We calculated the work function and density of states near the Fermi level of 12 films with (11-20) faces with r2SCAN+rVV10, using VASP 6.6.1, and the results are listed below. The crystal structures had been relaxed with PBE before these calculations.

| crystal | crystal structure | film | work function (eV) | DOS within 0.2 eV of the Fermi level (states/eV per atom) |
|---|---|---|---|---|
| CrN(11-20) | WC type | 5.4 Å | 4.715 | 0.730 |
| CoPtO2(11-20) | R-3m | 8.6 Å | 4.825 | 0.398 |
| Zr2Hf2N3(11-20) | R3m | 4.8 Å | 3.470 | 0.633 |
| SrAu2(11-20) | P6/mmm | 4.8 Å | 4.386 | 0.267 |
| Pd2BiSb(11-20) | P-6m2 | 10.5 Å | 4.600 | 0.479 |
| TiS(11-20) | WC type | 8.2 Å | 3.729 | 0.679 |
| NbSiC2(11-20) | R3m | 8.0 Å | 4.071 | 0.249 |
| TiMoN2(11-20) | P-6m2 | 4.3 Å | 3.931 | 0.652 |
| Al3Ni(11-20) | R-3m | 8.6 Å | 4.287 | 0.424 |
| TiAs(11-20) | P6_3/mmc | 9.1 Å | 4.345 | 0.740 |
| Zr2CS(11-20) | P6_3/mmc | 5.1 Å | 3.399 | 0.404 |
| WN(11-20) | WC type | 10.0 Å | 4.584 | 0.392 |

Among these crystals, TiAs(11-20) has the highest density of states near the Fermi level (0.740 states/eV per atom) and NbSiC2(11-20) the lowest (0.249 states/eV per atom). In this table there is no clear relation between density of states near the Fermi level and work function.